What follows are the calculated band gaps of 19 crystals of space group Cm that contain nitrogen. The method was HSE06@PBE, and the program was GPAW 26.7.0. These calculations start from structures relaxed with r2SCAN. The mean atomic mass comes from the formula alone, not from the calculations.

```
crystal     mean atomic mass (u)  band gap (eV)
GaAlN2                      31.2           4.27
AlGa2N3                     34.7           3.88
B6PN5                       13.8           2.32
Al5InN6                     27.8           3.92
MgSi2SnN4                   31.9           1.61
Al3InN4                     31.5           3.49
Al2PN                       24.7           3.08
InAlN2                      42.5           2.26
Y3AlN4                      43.7           2.86
ZrHfN2O                     62.7           3.06
Ta3NbN4O4                   63.0           3.38
AlGa7N8                     39.2           3.41
Al4As2PN                    37.8           0.27
B6AsN5                      17.5           1.43
YGaIn2N4                    55.5           1.40
Al6AsN5                     25.6           2.17
AlGa4P4N                    44.4           1.00
MgSiGeSnN4                  37.5           1.73
GaInH6N2F6                  20.8           6.78
```

Of all the crystals here, GaInH6N2F6 has the largest band gap, at 6.78 eV. Al4As2PN has the smallest, at 0.27 eV. In this table, the mean atomic mass and the band gap show no clear relation. The 3 crystals that contain arsenic have a mean band gap of 1.29 eV. The others average 3.03 eV.